# Copper vacancies: density of states near the Fermi level, maximum shift of a host atom and outward shift of the neighbours

Calculations with VASP at the PBE level furnish the density of states near the Fermi level, maximum shift of a host atom and outward shift of the neighbours of the 9 copper vacancies collected in the following table.

| crystal | crystal structure | defect | DOS within 0.4 eV of the Fermi level (states/eV per atom) | max. shift of a host atom (Å) | mean outward shift of neighbours (Å) |
|---|---|---|---|---|---|
| Al3CuPt | P3m1 | Cu vacancy, cell of 29 atoms | 0.2 | 0.11 | -0.04 |
| Cu | fcc | Cu vacancy, cell of 26 atoms | 0.3 | 0.02 | -0.02 |
| Al3Cu2 | P-3m1 | Cu vacancy, cell of 29 atoms | 0.3 | 0.16 | -0.07 |
| Cu3Au | Cu3Au type | Cu vacancy, cell of 31 atoms | 0.3 | 0.06 | -0.02 |
| Al2CuAg2 | Immm | Cu vacancy, cell of 34 atoms | 0.3 | 0.08 | 0.00 |
| Cu2Sb | P4/nmm | Cu vacancy (9-fold site), cell of 23 atoms | 0.3 | 0.08 | -0.03 |
| La2CuAgSb4 | P-4m2 | Cu vacancy, cell of 31 atoms | 0.3 | 0.04 | -0.01 |
| Al5Cu2AgIr2 | Cm | Cu vacancy (10-fold site), cell of 29 atoms | 0.4 | 0.30 | -0.03 |
| CuW | P4/mmm | Cu vacancy, cell of 31 atoms | 0.7 | 0.11 | -0.04 |

A larger outward shift of the neighbours tends to go with a smaller maximum shift of a host atom in this table. Compare the Cu vacancy in Al2CuAg2 with the Cu vacancy in Cu. With 0.00 Å against -0.02 Å, the Cu vacancy in Al2CuAg2 has a larger outward shift of the neighbours, yet its maximum shift of a host atom of 0.08 Å is larger than the 0.02 Å of the Cu vacancy in Cu. No crystal in the table exceeds the Cu vacancy in Al2CuAg2 in outward shift of the neighbours (0.00 Å), and none falls below the Cu vacancy in Al3Cu2 (-0.07 Å). The 3 crystals that contain silver have a mean outward shift of the neighbours of -0.01 Å, the remainder one of -0.04 Å.